**Crystals that contain cobalt: maximum atomic orbital moment, density of states near the Fermi level and maximum atomic spin moment**

Below are the calculated maximum atomic orbital moment, density of states near the Fermi level and maximum atomic spin moment of 6 crystals that contain cobalt. The calculations used LDA+SOC as implemented in VASP. Structural relaxation was carried out in advance with PBEsol, and the values were calculated for those structures.

| crystal | structure | max. orbital moment of an atom (μB) | DOS within 0.2 eV of the Fermi level (states/eV per atom) | max. spin moment of an atom (μB) |
|---|---|---|---|---|
| TiCo3 | Cu3Au type | 0.010 | 1.449 | 0.1 |
| Ti2Al5Co | P4/mmm | 0.027 | 0.680 | 0.4 |
| CoPt3 | Cu3Au type | 0.056 | 1.416 | 1.7 |
| Fe2CoNi | I4/mmm | 0.049 | 1.523 | 2.1 |
| Fe2CoPt | I4/mmm | 0.073 | 1.394 | 2.4 |
| FeCo | CsCl type | 0.066 | 1.006 | 2.6 |

Among these crystals, FeCo has the largest maximum atomic spin moment, 2.6 μB, and TiCo3 has the smallest, 0.1 μB. There is a general tendency for a larger maximum atomic orbital moment to go with a larger maximum atomic spin moment. The tendency does not hold for CoPt3 and Fe2CoNi. Although the maximum atomic orbital moment of CoPt3 is larger (0.056 μB compared with 0.049 μB), its maximum atomic spin moment of 1.7 μB is smaller than the 2.1 μB of Fe2CoNi. The 3 crystals that contain iron have a mean maximum atomic spin moment of 2.4 μB, compared with 0.7 μB for the others.